**Computed formation energy and band gap across crystals that contain magnesium**

For 9 crystals that contain magnesium, we calculated the formation energy and band gap using PBE+D3(BJ) as implemented in Quantum ESPRESSO 7.5, and the results are collected here. The mean atomic mass is set by the formula, not by the calculations.

| crystal | formation energy (eV/atom) | band gap (eV) | mean atomic mass (u) |
|---|---|---|---|
| MgPbSe2 (P-6m2) | -0.60 | 0.0 | 97 |
| Sr2MgCu2Bi2O8 (I4/mmm) | -1.62 | 0.0 | 58 |
| Mg2Cd3Sn3O8 (P4mm) | -1.29 | 0.0 | 54 |
| Mg3Au (P6_3/mmc) | -0.38 | 0.0 | 67 |
| MgSn5O6 (Pm) | -1.47 | 0.6 | 59 |
| Mg3SeS2 (P-3m1) | -1.50 | 2.0 | 36 |
| Mg3ZnO4 (Pm-3m) | -2.46 | 2.3 | 25 |
| MgCdCl4 (P2/c) | -1.60 | 4.0 | 46 |
| Na2MgF4 (I4/mmm) | -3.09 | 5.9 | 21 |

Among these crystals, Mg3Au has the highest formation energy (-0.38 eV/atom) and Na2MgF4 the lowest (-3.09 eV/atom). The formation energy and the mean atomic mass broadly rise together: where the formation energy is higher, the mean atomic mass is mostly higher. Compare Mg3SeS2 and Sr2MgCu2Bi2O8: the formation energy is higher for Mg3SeS2 (-1.50 eV/atom against -1.62 eV/atom), while the mean atomic mass of Mg3SeS2 is lower (36 u against 58 u).